**Crystals of the CsCl type compared by density of states near the Fermi level and Fermi velocity**

I run LDA calculations in VASP 6.6.1 for 8 crystals of the CsCl type, and the table shows the resulting density of states near the Fermi level and Fermi velocity. Before these calculations, r2SCAN serves to relax the crystal structures. The column with the mean atomic mass needs no calculation beyond the formula.

```
crystal  DOS within 0.2 eV of the Fermi level (states/eV per atom)  mean Fermi velocity (×10⁵ m/s)  mean atomic mass (u)
NaHg                                                          0.41                           10.68                111.79
AlCu                                                          0.32                            9.08                 45.26
NbMo                                                          0.57                            8.58                 94.43
BeNi                                                          0.48                            4.39                 33.85
AuW                                                           1.32                            3.66                190.41
MgSc                                                          1.31                            2.91                 34.63
GaFe                                                          1.29                            2.52                 62.78
MnAl                                                          1.20                            2.33                 40.96
```

On the whole, the Fermi velocity falls as the density of states near the Fermi level rises: where the density of states near the Fermi level is higher, the Fermi velocity tends to be lower. Against this tendency, AuW has a higher density of states near the Fermi level than MnAl (1.32 states/eV per atom against 1.20 states/eV per atom) and yet a higher Fermi velocity (3.66 ×10⁵ m/s against 2.33 ×10⁵ m/s).